## Lattice parameter c and density computed for a set of crystals of the NiAs type

What follows are 14 crystals of the NiAs type with their lattice parameter c and density. Every value comes from our own PBEsol calculations in GPAW.

```
crystal,c (Å),density (g/cm³)
PtB,3.659,15.74
PtS,5.506,11.62
CoPd,8.430,10.70
PdSb,5.580,9.42
HfSi,6.639,8.77
NbC,5.290,7.97
AlRh,7.861,7.76
CdTe,7.024,7.34
LaI,9.480,7.02
GaAs,6.362,6.32
BAs,5.472,5.85
SiSn,7.096,5.59
AlAs,5.975,4.68
SiC,4.744,3.96
```

Plotting the lattice parameter c against the density for this set gives no clear pattern. Look at BAs 5.85 g/cm³, AlAs 4.68 g/cm³, GaAs 6.32 g/cm³. One element moves down its group each time, yet the density changes direction along the way.